## Calculated volume per atom and density of crystals that contain arsenic

The following table contains calculated values of the volume per atom and density for 19 crystals that contain arsenic. The calculations were carried out in VASP with PBE. Unlike the other columns, the mean atomic mass was not calculated but derived from the formula.

<table>
<tr><th>crystal</th><th>structure</th><th>volume per atom (Å³)</th><th>density (g/cm³)</th><th>mean atomic mass (u)</th></tr>
<tr><td>B3As2N</td><td>I-4m2</td><td>11.10</td><td>4.89</td><td>33</td></tr>
<tr><td>Al3BAs2</td><td>P4mm</td><td>18.78</td><td>3.56</td><td>40</td></tr>
<tr><td>Si5As3</td><td>Im-3m</td><td>16.48</td><td>4.60</td><td>46</td></tr>
<tr><td>Ga3B2As</td><td>P3m1</td><td>14.78</td><td>5.72</td><td>51</td></tr>
<tr><td>BAs2</td><td>R3m</td><td>17.77</td><td>5.00</td><td>54</td></tr>
<tr><td>AlAs5</td><td>F-43m</td><td>20.00</td><td>5.56</td><td>67</td></tr>
<tr><td>As7O</td><td>Fm-3m</td><td>17.65</td><td>6.36</td><td>68</td></tr>
<tr><td>Ga3InAsP</td><td>P4/mmm</td><td>24.50</td><td>4.86</td><td>72</td></tr>
<tr><td>GaAs4</td><td>Im-3m</td><td>22.34</td><td>5.49</td><td>74</td></tr>
<tr><td>As2Se</td><td>P4/mmm</td><td>25.66</td><td>4.94</td><td>76</td></tr>
<tr><td>GaAsSe3</td><td>R3c</td><td>25.42</td><td>4.98</td><td>76</td></tr>
<tr><td>AlIn2As3</td><td>Imm2</td><td>27.41</td><td>4.86</td><td>80</td></tr>
<tr><td>RuAs3</td><td>Fm-3m</td><td>16.53</td><td>8.18</td><td>81</td></tr>
<tr><td>Y3As</td><td>Cu3Au type</td><td>25.45</td><td>5.57</td><td>85</td></tr>
<tr><td>SbAs3</td><td>I4/mmm</td><td>21.93</td><td>6.56</td><td>87</td></tr>
<tr><td>Ga4Sb3As</td><td>P-43m</td><td>28.44</td><td>5.25</td><td>90</td></tr>
<tr><td>AsI</td><td>rock salt</td><td>29.25</td><td>5.73</td><td>101</td></tr>
<tr><td>CsAs</td><td>rock salt</td><td>49.98</td><td>3.45</td><td>104</td></tr>
<tr><td>Lu2AsP</td><td>P4/mmm</td><td>22.19</td><td>8.53</td><td>114</td></tr>
</table>

For most entries, a larger volume per atom is accompanied by a higher mean atomic mass. This does not hold for AlIn2As3 and Lu2AsP. The volume per atom of AlIn2As3 is larger (27.41 Å³ against 22.19 Å³), but its mean atomic mass is lower (80 u against 114 u).